Calculated longitudinal speed of sound and bulk modulus for crystals of space group Cmmm

This table covers 11 crystals of space group Cmmm. It shows longitudinal speed of sound and bulk modulus. These were computed with SevenNet-l3i5, using SevenNet. Unlike the other columns, the mean atomic mass is not computed. The formula gives it.

```
crystal     longitudinal speed of sound (km/s)  mean atomic mass (u)  bulk modulus (GPa)
LaZnPt4                                   3.69                 164.1                 147
TaW                                       4.32                 182.4                 251
CoAg                                      4.40                  83.4                 140
AlCu2Pt                                   4.46                  87.3                 152
Mn2InB2                                   5.61                  49.3                 160
ZrTi2N                                    5.64                  50.2                 115
LuTaO4                                    5.73                  70.0                 185
Ca3ZnF8                                   5.89                  28.1                  71
Al2Mo                                     6.00                  50.0                 139
Ba2SrNb3O9                                6.59                  52.3                 168
YAl3N4                                    8.34                  28.2                 218
```

Sort the crystals by mean atomic mass. The longitudinal speed of sound then mostly falls along the list. So a higher mean atomic mass tends to go with a lower longitudinal speed of sound. Ba2SrNb3O9 and Mn2InB2 are one exception. The mean atomic mass of Ba2SrNb3O9 is higher (52.3 u against 49.3 u). But its longitudinal speed of sound is higher (6.59 km/s against 5.61 km/s). The longitudinal speed of sound ranges from 3.69 km/s for LaZnPt4 to 8.34 km/s for YAl3N4.